# Crystals that contain tellurium compared by minimum direct gaps

Here we compare 10 crystals that contain tellurium. We calculate their minimum direct gaps with HISS+SOC, using the unnamed code. Before these calculations, we relax the crystal structures with r2SCAN. The mean atomic mass does not come from the calculations. It follows from the formula.

<table>
<tr><th>crystal</th><th>structure</th><th>minimum direct gap (eV)</th><th>mean atomic mass (u)</th></tr>
<tr><td>ZnCd2Te3</td><td>P3m1</td><td>1.58</td><td>112.17</td></tr>
<tr><td>In2CuAgTe4</td><td>I-4</td><td>0.97</td><td>113.93</td></tr>
<tr><td>Cu2HgSiTeSeS2</td><td>Cm</td><td>1.50</td><td>78.31</td></tr>
<tr><td>Mg2ZnCd2Te5</td><td>R3m</td><td>1.97</td><td>97.68</td></tr>
<tr><td>MgZn2Te3</td><td>Cmc2_1</td><td>2.58</td><td>89.64</td></tr>
<tr><td>Al2CuAgTe4</td><td>I-4</td><td>2.25</td><td>91.97</td></tr>
<tr><td>AlAgTe2</td><td>I-42d</td><td>2.25</td><td>97.51</td></tr>
<tr><td>ZnTe</td><td>R3m</td><td>2.32</td><td>96.49</td></tr>
<tr><td>Mg2BeCd2Te5</td><td>R3m</td><td>2.30</td><td>92.04</td></tr>
<tr><td>Cu2HgGeTeSeS2</td><td>Cm</td><td>1.01</td><td>83.88</td></tr>
</table>

The minimum direct gap does not follow the mean atomic mass in any clear way across these crystals. Splitting the table, we find a mean minimum direct gap of 1.43 eV among the 4 crystals that contain copper and 2.17 eV among the remaining ones.